### Minimum optical phonon frequency, maximum zone-centre phonon frequency without LO shift and formation energy of crystals of space group P3m1 from calculation

The following table summarizes the minimum optical phonon frequency, maximum zone-centre phonon frequency without LO shift and formation energy calculated for 9 crystals of space group P3m1, where every calculation used revPBE in SIESTA 5.4.2.

```
crystal  min. optical phonon at Γ (cm⁻¹)  max. phonon at Γ, no LO shift (cm⁻¹)  formation energy (eV/atom)
GaInSb2                             35.2                                   196                       -0.15
ZnPbS2                              31.9                                   284                       -0.49
ZnHgS2                              43.1                                   297                       -0.46
CdZnS2                              53.0                                   299                       -0.66
GaAlSb2                             46.6                                   306                       -0.19
ZnSnN2                              81.2                                   587                        0.14
Al3P2N                              94.9                                   644                       -0.61
ZnGeN2                             115.6                                   726                        0.00
ZnSiN2                             157.8                                   986                       -0.46
```

The formation energy ranges from -0.66 eV/atom for CdZnS2 to 0.14 eV/atom for ZnSnN2. The data do not reveal a clear dependence of the formation energy on the maximum zone-centre phonon frequency without LO shift. In the series ZnSiN2 -0.46 eV/atom, ZnGeN2 0.00 eV/atom, ZnSnN2 0.14 eV/atom, in which a single element is replaced by the next one down its group, the formation energy increases at each step.